# Crystals of space group Pca2_1 and their lattice parameter c, density and volume per atom

The table contains 14 crystals of space group Pca2_1. For each crystal it shows the lattice parameter c, density and volume per atom, calculated with PET-OMat-S in UPET.

```
crystal  c (Å)  density (g/cm³)  volume per atom (Å³)
MgZnSe2   6.75              4.1                  25.3
ZrSe2     6.52              5.8                  23.6
HfSe2     6.50              8.0                  23.2
IrSbTe    6.48             10.8                  22.6
ZrS2      6.20              4.2                  20.3
HfS2      6.16              6.8                  19.9
NiBiP     6.20              8.9                  18.5
TiS2      5.91              3.5                  17.6
MnPBr     5.78              5.5                  16.7
NiAsP     5.62              6.1                  14.8
CoAsS     5.58              6.3                  14.5
ZnSnN2    5.56              6.2                  14.1
ZrO2      5.13              5.9                  11.6
HfO2      5.08             10.4                  11.2
```

In general, the volume per atom is larger where the lattice parameter c is larger, although there are exceptions. NiBiP and HfS2 do not follow this tendency. NiBiP has the larger lattice parameter c (6.20 Å against 6.16 Å), but its volume per atom is smaller (18.5 Å³ against 19.9 Å³). The mean lattice parameter c is 6.59 Å for the 3 crystals that contain selenium and 5.79 Å for the crystals that do not.